# Calculated mean nearest-neighbour distance and surface energy of films with (010) faces

Calculations with MACE-MPA-0 in MACE 0.3.16 gave the mean nearest-neighbour distance and surface energy of the 11 films with (010) faces in this table.

| crystal | crystal structure | film | mean nearest-neighbour distance (Å) | surface energy (J/m²) |
|---|---|---|---|---|
| TiZnO3(010) | Pna2_1 | 5.1 Å | 1.8792 | 0.928 |
| Nb2O5(010) | Pmmn | 13.0 Å | 1.8866 | 0.687 |
| Li2TaNbO6(010) | Amm2 | 13.1 Å | 1.9118 | 0.292 |
| Li2TiO3(010) | Immm | 7.9 Å | 1.9495 | 0.488 |
| YTaO4(010) | P2/c | 5.5 Å | 1.9570 | 0.519 |
| Sc3Al2N5(010) | Immm | 6.6 Å | 2.1026 | 1.099 |
| PdPtSi2(010) | Pmc2_1 | 18.0 Å | 2.4224 | 1.749 |
| Ni2Pt(010) | P2_1/m | 5.3 Å | 2.4537 | 2.116 |
| Al2Ga3Sb3As2(010) | Cm | 6.3 Å | 2.5107 | 0.477 |
| CuAuSn8(010) | C222 | 17.4 Å | 2.7998 | 0.324 |
| SrCaSn(010) | Pnma | 10.3 Å | 3.2151 | 0.605 |

Across this table, mean nearest-neighbour distance and surface energy vary without a clear connection. The mean nearest-neighbour distance ranges from 1.8792 Å for TiZnO3(010) to 3.2151 Å for SrCaSn(010).